The Poisson's ratio, density and longitudinal speed of sound of crystals of space group Cm that contain oxygen

The table below lists the Poisson's ratio, density and longitudinal speed of sound of 13 crystals of space group Cm that contain oxygen, all calculated with rigid-ion Morse in LAMMPS 22 Jul 2025.

```
crystal      Poisson's ratio  density (g/cm³)  longitudinal speed of sound (km/s)
Sc2SiGeO7               0.31              3.8                               8.240
MgZnAl4O8               0.42              4.0                               8.116
MgZnSi2O6               0.26              4.0                               7.955
Mg2Zr3TiO10             0.31              4.1                               7.868
MgZnSi2GeO8             0.25              4.3                               7.679
MgGeO3                  0.31              4.4                               6.993
ZrSi2SnO8               0.42              2.3                               6.816
MgZnO2                  0.38              4.3                               6.477
Li4SiGeO6               0.29              2.9                               6.313
MgCo3O4                 0.37              4.6                               5.919
CaZrO3                  0.35              4.5                               5.918
Zn5CoO6                 0.38              5.7                               5.852
MgZnSn2O6               0.32              5.9                               4.887
```

In most cases, a crystal with a higher density has a lower longitudinal speed of sound. Compared with Li4SiGeO6, Mg2Zr3TiO10 has the higher density (4.1 g/cm³ against 2.9 g/cm³). Even so, its longitudinal speed of sound is higher: 7.868 km/s against 6.313 km/s. Another counterexample is provided by MgZnAl4O8 and ZrSi2SnO8. With 4.0 g/cm³, MgZnAl4O8 has a higher density than ZrSi2SnO8, which has 2.3 g/cm³, but the longitudinal speed of sound of MgZnAl4O8, 8.116 km/s, is higher than that of ZrSi2SnO8, 6.816 km/s.